Change in volume per atom, maximum atomic spin moment, distance to the site's neighbours and substitution energy of cobalt-doped crystals: calculated values

Below are 7 cobalt-doped crystals. Their change in volume per atom, maximum atomic spin moment, distance to the site's neighbours and substitution energy were computed at the PBE level with the unnamed plane-wave code.

\begin{tabular}{lrrrrrr}
\hline
crystal & crystal structure & defect & change in volume (\%) & max. spin moment of an atom (μB) & mean distance to neighbours (Å) & substitution energy (eV) \\
\hline
ScAlGa2N4 & P-42m & Co-doped, cell of 32 atoms & 0.236 & 2.42 & 1.962 & 4.313 \\
Ni4Si3Ge & Pm & Co-doped, cell of 32 atoms & -0.171 & 1.70 & 2.513 & 1.839 \\
CrFeO3 & R-3 & Co-doped, cell of 40 atoms & -0.513 & 3.51 & 1.990 & 0.844 \\
Pd2Pt & P-3m1 & Co-doped, cell of 24 atoms & -0.800 & 2.24 & 2.752 & 0.162 \\
NaMnO2 & P2/c & Co-doped, cell of 32 atoms & -0.848 & 3.05 & 1.911 & 2.325 \\
Li3Al2Pd3 & Pmm2 & Co-doped, cell of 32 atoms & -1.016 & 1.29 & 2.673 & 1.377 \\
Cr4AlCuS8 & F-43m & Co-doped, cell of 28 atoms & -1.554 & 2.67 & 2.320 & 1.051 \\
\hline
\end{tabular}

Of all the crystals, Co-doped Pd2Pt has the largest distance to the site's neighbours, with 2.752 Å. At the other end stands Co-doped NaMnO2, with 1.911 Å. A tendency appears when we sort by the distance to the site's neighbours. As the distance to the site's neighbours becomes larger, the maximum atomic spin moment mostly becomes smaller.

An example against the trend is Co-doped CrFeO3 compared with Co-doped ScAlGa2N4. With 1.990 Å against 1.962 Å, Co-doped CrFeO3 has the larger distance to the site's neighbours. Its maximum atomic spin moment, however, is larger: 3.51 μB against 2.42 μB. Compare Co-doped ScAlGa2N4 and Co-doped CrFeO3. Their distances to the site's neighbours are nearly equal, 1.962 Å and 1.990 Å. Their maximum atomic spin moments differ clearly, 2.42 μB against 3.51 μB.

Two conventions apply. The defects are neutral. Their energies are for atoms exchanged with the pure elements.